Computed minimum direct gap, density and volume per atom in a set of crystals of four elements

Listed here are 14 crystals of four elements together with their minimum direct gap, density and volume per atom. The values were computed with rVV10 in VASP. The mean atomic mass requires no calculation of the kind described here. It is fixed by the formula. Whether each of these crystals can actually be prepared is not established by such calculations. Some are known only as computed structures.

| crystal | structure | minimum direct gap (eV) | density (g/cm³) | volume per atom (Å³) | mean atomic mass (u) |
|---|---|---|---|---|---|
| SrPbPBr | Pmm2 | 1.00 | 4.08 | 41.303 | 101.42 |
| GeBiSbSe4 | R3m | 0.42 | 6.11 | 27.922 | 102.75 |
| SnBiSbS4 | R3m | 0.49 | 5.29 | 25.914 | 82.53 |
| InGeSb3S7 | P3m1 | 0.54 | 4.47 | 24.041 | 64.76 |
| AlGaIn2S4 | I-42m | 0.24 | 3.95 | 23.884 | 56.82 |
| NbPb2BiO6 | Pmm2 | 1.53 | 7.76 | 17.391 | 81.23 |
| MgGe2SnO4 | P4mm | 1.87 | 4.55 | 16.079 | 44.03 |
| Ga2B2AsN3 | Pmm2 | 1.07 | 3.91 | 14.772 | 34.75 |
| Ga2B2PN3 | Pmm2 | 1.54 | 3.46 | 14.029 | 29.26 |
| YGaIn2O6 | P-6m2 | 1.26 | 5.86 | 13.732 | 48.43 |
| H4SeCN2 | P2_1/c | 3.33 | 2.03 | 12.582 | 15.38 |
| AlGaIn2O6 | P-6m2 | 1.70 | 5.96 | 11.771 | 42.23 |
| SiGeSn2O8 | I-4m2 | 1.12 | 5.58 | 11.566 | 38.84 |
| H13C14S2N2 | P-1 | 0.80 | 1.47 | 9.930 | 8.82 |

- The largest volume per atom in the table is that of SrPbPBr, at 41.303 Å³, and the smallest is that of H13C14S2N2, at 9.930 Å³.
- The data show that a higher mean atomic mass is usually found alongside a larger volume per atom.
- One departure from this concerns Ga2B2PN3 and AlGaIn2O6. Although the volume per atom of Ga2B2PN3 is larger, at 14.029 Å³ against 11.771 Å³, its mean atomic mass is lower, at 29.26 u against 42.23 u.
- Ga2B2AsN3 and YGaIn2O6 form a further pair that does not follow the tendency. For Ga2B2AsN3 the volume per atom is 14.772 Å³ and for YGaIn2O6 it is 13.732 Å³, so the volume per atom of Ga2B2AsN3 is larger. The mean atomic mass of Ga2B2AsN3, 34.75 u, is still lower than that of YGaIn2O6, 48.43 u.